**Crystals that contain carbon and their calculated density of states near the Fermi level, formation energy and mean nearest-neighbour distance**

We used VASP 6.6.1 with r2SCAN to calculate the density of states near the Fermi level, formation energy and mean nearest-neighbour distance of 17 crystals that contain carbon, and the table summarizes what came out.

\begin{tabular}{lrrr}
\hline
crystal & DOS within 0.2 eV of the Fermi level (states/eV per atom) & formation energy (eV/atom) & mean nearest-neighbour distance (Å) \\
\hline
ZnNi2C (Heusler) & 0.71 & 0.86 & 2.34 \\
Si5C3 (Cmm2) & 0.33 & 0.49 & 1.81 \\
W2MoSi3C3 (I4mm) & 0.37 & 0.38 & 2.00 \\
Si2Ge3Sn2C (Pm) & 0.02 & 0.24 & 2.22 \\
Ti4Si3C (Fmmm) & 0.45 & -0.15 & 2.48 \\
W2MoC3 (P-6m2) & 0.16 & -0.21 & 2.20 \\
VMoC (P3m1) & 0.47 & -0.39 & 2.05 \\
Ta2VMoC2 (P3m1) & 0.42 & -0.53 & 2.13 \\
V6BC3 (Amm2) & 0.49 & -0.56 & 2.09 \\
HfNbAlC (P-3m1) & 0.32 & -0.71 & 2.38 \\
Ta2NbC3 (Immm) & 0.30 & -0.72 & 2.23 \\
HfTa2NbC4 (R3m) & 0.28 & -0.85 & 2.24 \\
ZrTa2C3 (P-3m1) & 0.27 & -0.87 & 2.25 \\
Ta2MoCN2 (Amm2) & 0.17 & -0.90 & 2.06 \\
ZrTiC2 (Pmmn) & 0.13 & -0.99 & 2.22 \\
Zr2TaC3 (P-3m1) & 0.23 & -0.99 & 2.29 \\
Nb2V2CN3 (P4mm) & 0.71 & -1.00 & 2.07 \\
\hline
\end{tabular}

Within this table, the mean nearest-neighbour distance and the formation energy show no clear relation to each other. W2MoC3 and ZrTiC2 have nearly the same mean nearest-neighbour distance (2.20 Å and 2.22 Å), yet their formation energy differs clearly, −0.21 eV/atom against −0.99 eV/atom.